Calculated values of minimum direct gap, ionisation energy and electron affinity are given below for 8 films that contain sulfur. All were obtained with LAK in VASP. All calculations were performed on structures relaxed with r2SCAN.

```
crystal         crystal structure    film  minimum direct gap (eV)  ionisation energy (eV)  electron affinity (eV)
K2S(111)             antifluorite   8.6 Å                     2.48                     3.4                    1.03
Na4SeS(101)                P4/mmm  11.5 Å                     2.84                     4.3                    1.43
RbYS2(11-20)                 R-3m   6.1 Å                     2.27                     4.4                    2.13
PbS(001)                rock salt  14.8 Å                     1.38                     4.5                    3.10
Mg3Se2S(10-10)              P-3m1  13.1 Å                     1.16                     4.7                    3.55
HgPbS2(11-20)                 R3m   8.2 Å                     2.02                     5.4                    3.59
CdS(11-20)               wurtzite   6.2 Å                     2.56                     6.4                    3.86
MgCdS2(11-20)                R-3m  15.2 Å                     1.48                     5.4                    3.95
```

For MgCdS2(11-20), an electron affinity of 3.95 eV is obtained, the largest in the table. The smallest, 1.03 eV, is obtained for K2S(111). The electron affinity and the ionisation energy tend to rise together, with a larger electron affinity usually accompanied by a higher ionisation energy. An exception is seen for MgCdS2(11-20) and CdS(11-20): MgCdS2(11-20) has the larger electron affinity of the two (3.95 eV against 3.86 eV), yet its ionisation energy is lower (5.4 eV against 6.4 eV).